**Computed mean nearest-neighbour distance, density and band gap for crystals that contain beryllium**

Each row of the table is one of 9 crystals that contain beryllium, and the columns give the mean nearest-neighbour distance, density and band gap. These values were obtained by calculation with LDA in SIESTA.

\begin{tabular}{lrrr}
\hline
crystal & mean nearest-neighbour distance (Å) & density (g/cm³) & band gap (eV) \\
\hline
MnBe2Co (Heusler) & 2.2403 & 6.3 & 0.0 \\
Be2AsI (P3m1) & 2.2388 & 4.5 & 1.3 \\
Be2Si (antifluorite) & 2.2540 & 2.2 & 0.0 \\
Be2BiCl (P3m1) & 2.2781 & 5.5 & 0.0 \\
BeHgS2 (P6\_3mc) & 2.1859 & 6.1 & 0.8 \\
MgBeO2 (P3m1) & 1.7075 & 2.9 & 4.7 \\
BeSe (wurtzite) & 2.2022 & 4.4 & 3.7 \\
Be3CdO4 (Pm) & 1.6518 & 4.6 & 1.9 \\
Be2PI (P3m1) & 2.1728 & 3.8 & 1.4 \\
\hline
\end{tabular}

In this table, mean nearest-neighbour distance and band gap tend to pull against each other, with a larger mean nearest-neighbour distance in most cases pairing with a smaller band gap. BeSe and Be2PI run against this tendency. BeSe has the larger mean nearest-neighbour distance of the two (2.2022 Å and 2.1728 Å), while its band gap is larger (3.7 eV and 1.4 eV). Calculations with LDA usually give volumes slightly below the measured ones, which leads to densities slightly above them.